Calculated elastic constant C11, mean nearest-neighbour distance and elastic constant C44 of crystals that contain zinc

For 12 crystals that contain zinc, the elastic constant C11, mean nearest-neighbour distance and elastic constant C44 were calculated with SevenNet-l3i5 using SevenNet. The results are given in the table below.

| crystal | structure | C11 (GPa) | mean nearest-neighbour distance (Å) | C44 (GPa) |
|---|---|---|---|---|
| HfZn2SnO6 | R3 | 282.37 | 2.0222 | 66 |
| Ca2ZnCdO4 | P4/mmm | 201.42 | 2.3432 | 62 |
| HfZnF6 | Fm-3m | 170.80 | 2.0119 | 17 |
| Zn2WGeO6 | R3 | 152.88 | 1.9362 | 25 |
| MgZn3Cu2O6 | R3 | 149.57 | 1.9831 | 22 |
| MnZnO2 | P3m1 | 123.07 | 2.0254 | 22 |
| Zn2SeS | P-4m2 | 106.18 | 2.4025 | 35 |
| Zn3CdSe2S2 | P3m1 | 82.61 | 2.4440 | 17 |
| BaZn4Si3 | P4/mmm | 76.71 | 2.6590 | 29 |
| Zn4HgTe2Se3 | R3m | 71.64 | 2.5569 | 15 |
| Mg5ZnSe6 | R3 | 71.35 | 2.5506 | 16 |
| Zn3Cd2Te2S3 | R3m | 67.40 | 2.4806 | 15 |

Of the crystals in the table, BaZn4Si3 had the largest mean nearest-neighbour distance (2.6590 Å) and Zn2WGeO6 the smallest mean nearest-neighbour distance (1.9362 Å). On the whole, the elastic constant C11 and the mean nearest-neighbour distance moved in opposite directions: crystals whose elastic constant C11 was higher mostly had a smaller mean nearest-neighbour distance. An exception was HfZn2SnO6, whose elastic constant C11 of 282.37 GPa exceeded the 152.88 GPa of Zn2WGeO6, while its mean nearest-neighbour distance of 2.0222 Å was larger than the 1.9362 Å of Zn2WGeO6. A further exception was found for Ca2ZnCdO4 and MgZn3Cu2O6. Although the elastic constant C11 of Ca2ZnCdO4 was higher (201.42 GPa vs. 149.57 GPa), its mean nearest-neighbour distance of 2.3432 Å was larger than the 1.9831 Å of MgZn3Cu2O6. These results do not indicate whether every crystal can be made. Some of the structures exist only as theoretical proposals.